# Crystals that contain gallium: formation energy and maximum zone-centre phonon frequency without LO shift

Calculations with PBEsol in SIESTA 5.4.2 give the formation energy and maximum zone-centre phonon frequency without LO shift of the 13 crystals that contain gallium listed in the table below.

```
crystal     structure  formation energy (eV/atom)  max. phonon at Γ, no LO shift (cm⁻¹)
ZnGa4CdO8       F-43m                       -1.91                                   737
Lu3GaO6            Cm                       -3.20                                   671
Ga2In2AsN3         Pm                       -0.05                                   658
Ti2GaB       P6_3/mmc                       -0.47                                   616
GaInN2          P-4m2                       -0.42                                   607
YGaN2            R-3m                       -1.15                                   580
Sc3GaO          Pm-3m                       -1.67                                   529
Li2GaPTe       P4/mmm                       -0.48                                   440
AlGaInAs3        P3m1                       -0.31                                   356
KZn2Ga          F-43m                        0.34                                   209
GaAuTe2        I4/mcm                        0.12                                   197
GaInBiSb          R3m                        0.00                                   194
GaIn3Te4         Cmmm                       -0.29                                   134
```

Crystals with a higher maximum zone-centre phonon frequency without LO shift tend to have a lower formation energy, though the rule is not without exceptions. Exceptions exist, and Ga2In2AsN3 and Li2GaPTe provide one. Although Ga2In2AsN3 has the higher maximum zone-centre phonon frequency without LO shift of the two, 658 cm⁻¹ against 440 cm⁻¹, its formation energy of -0.05 eV/atom is higher than that of Li2GaPTe, -0.48 eV/atom. The comparison of Ti2GaB with Sc3GaO likewise runs against the trend. The maximum zone-centre phonon frequency without LO shift of Ti2GaB is higher (616 cm⁻¹ versus 529 cm⁻¹), but its formation energy of -0.47 eV/atom is higher than the -1.67 eV/atom of Sc3GaO.